## Calculated maximum zone-centre phonon frequency without LO shift, lattice parameter c and minimum optical phonon frequency for crystals of the CdI2 type

The unnamed code was used with r2SCAN+rVV10 to calculate maximum zone-centre phonon frequency without LO shift, lattice parameter c and minimum optical phonon frequency. The calculations cover 7 crystals of the CdI2 type. The table below gives the results. Mean atomic masses are taken from the chemical formulas. They are not outputs of the calculations.

```
crystal	max. phonon at Γ, no LO shift (cm⁻¹)	c (Å)	mean atomic mass (u)	min. optical phonon at Γ (cm⁻¹)
HfO2	569.22	4.56	70.16	283.4
TaS2	379.16	5.96	81.69	222.5
PtTe2	169.95	5.27	150.09	106.8
SiTe2	329.30	6.76	94.43	82.4
CoBr2	196.31	6.09	72.91	102.3
CoI2	157.44	6.62	104.24	73.0
CoCl2	258.64	5.70	43.28	167.3
```

The minimum optical phonon frequency ranges from 73.0 cm⁻¹ for CoI2 to 283.4 cm⁻¹ for HfO2. The data show an inverse tendency. A larger lattice parameter c generally comes with a lower minimum optical phonon frequency. Compare TaS2 with PtTe2. The lattice parameter c is 5.96 Å for TaS2 and 5.27 Å for PtTe2, so it is larger for TaS2. The minimum optical phonon frequency is 222.5 cm⁻¹ for TaS2 and 106.8 cm⁻¹ for PtTe2, which is higher for TaS2.